**Calculated Fermi velocity and volume per atom of crystals of space group Fm-3m**

Below are 9 crystals of space group Fm-3m with their Fermi velocity and volume per atom, each calculated with r2SCAN using VASP.

| crystal | mean Fermi velocity (×10⁵ m/s) | volume per atom (Å³) |
|---|---|---|
| CaMg3 | 6.83 | 25.88 |
| Ag3Sn | 12.11 | 19.02 |
| InAu3 | 14.10 | 18.54 |
| TaNb3 | 5.49 | 18.01 |
| Li3Ga | 8.55 | 15.96 |
| FeW3 | 3.32 | 15.02 |
| AlOs3 | 2.73 | 14.11 |
| GaFe3 | 2.89 | 12.13 |
| NiCu3 | 6.07 | 11.21 |

As a rule, the Fermi velocity is higher where the volume per atom is larger, with some exceptions. CaMg3 runs against this trend. Its volume per atom is larger than that of InAu3 (25.88 Å³ against 18.54 Å³), yet its Fermi velocity is lower (6.83 ×10⁵ m/s against 14.10 ×10⁵ m/s). The volume per atom ranges from 11.21 Å³ for NiCu3 to 25.88 Å³ for CaMg3.